**Crystals of space group P2/m compared by formation energy, shear modulus and volume per atom**

The table below lists the formation energy, shear modulus and volume per atom of 9 crystals of space group P2/m, as calculated with PET-OMat-S in UPET.

```
crystal	formation energy (eV/atom)	shear modulus (GPa)	volume per atom (Å³)
FeRuSb4	-0.12	65.36	21.123
Cu3PtSn4	-0.17	28.97	19.821
TiTaAg2	0.22	34.17	17.500
Al3Ni2Ag	-0.35	50.93	13.688
Ti2NbCo4Ag	-0.17	49.82	13.564
Mn6Ni5Pt	-0.11	45.15	12.836
ZrNb7N8	-1.04	97.36	11.213
HfNb7N8	-1.05	94.97	11.171
TiNb7N8	-1.03	98.51	10.895
```

A tendency can be seen for the shear modulus to be lower in those crystals whose formation energy is higher. Mn6Ni5Pt and Cu3PtSn4 illustrate that the relation is not strict: Mn6Ni5Pt has the higher formation energy of the two (−0.11 eV/atom against −0.17 eV/atom), yet the higher shear modulus (45.15 GPa against 28.97 GPa). With 98.51 GPa, TiNb7N8 shows the highest shear modulus of the set, while Cu3PtSn4, with 28.97 GPa, shows the lowest.